Calculated band gap and ionisation energy for sheets that contain arsenic

The following table gives calculated values of band gap and ionisation energy for 10 sheets that contain arsenic. All calculations used r2SCAN+D3(BJ) and were run in GPAW.

```
crystal            form  band gap (eV)  ionisation energy (eV)
As2O3          3 layers           4.03                    6.24
SbAsO4         2 layers           3.98                    6.71
GeAsSe         2 layers           2.10                    5.89
Ge3As2P    single layer           1.89                    5.67
B2AsN          2 layers           1.83                    5.51
GeAs       single layer           1.81                    5.50
As2Se3         3 layers           1.75                    5.56
As2Te3         2 layers           0.62                    4.83
TiZnAs2S8      2 layers           0.61                    6.17
AsPTe3         3 layers           0.44                    4.58
```

Of all entries, As2O3 has the largest band gap (4.03 eV) and AsPTe3 the smallest (0.44 eV). Crystals with a larger band gap tend to have a higher ionisation energy as well. An exception: B2AsN has a larger band gap than TiZnAs2S8 (1.83 eV and 0.61 eV), but the ionisation energy of B2AsN, 5.51 eV, is lower than that of TiZnAs2S8, 6.17 eV. With band gap values of 0.62 eV and 0.61 eV, As2Te3 and TiZnAs2S8 are almost equal in this respect. Their ionisation energies, 4.83 eV and 6.17 eV, differ clearly.